The table below lists the band gap, mean nearest-neighbour distance and density of 13 crystals that contain arsenic, which I calculated with r2SCAN+D3(BJ)-ATM in the unnamed plane-wave code.

```
crystal	structure	band gap (eV)	mean nearest-neighbour distance (Å)	density (g/cm³)
Ga2In2BiSbAs2	Pm	0.000	2.555	6.064
In5SbAs4	Imm2	0.000	2.651	5.622
Ga2InAs3	P6_3mc	0.365	2.476	5.445
In4SbAs2P	Amm2	0.000	2.619	5.436
Ga3InAs4	P-43m	0.637	2.478	5.428
Ga4SbAsP2	I-4	1.169	2.404	4.953
B2AsN	P-4m2	0.157	1.777	4.844
AlGa2As3	Imm2	1.552	2.444	4.801
Al2InBAs4	R3m	0.000	2.336	4.572
B2AsP	P-4m2	1.283	1.995	4.227
Al2In2AsP3	Fmm2	1.678	2.429	4.019
Al6As5P	P31m	2.137	2.415	3.531
CuAsCl4	C2/m	0.436	2.482	3.378
```

On the whole, crystals with a higher density have a smaller band gap, though the rule is not strict. Not every pair fits. For Ga3InAs4 and Al2InBAs4 the density is 5.428 g/cm³ and 4.572 g/cm³, the band gap 0.637 eV and 0.000 eV, so Ga3InAs4 has the larger band gap in spite of its higher density.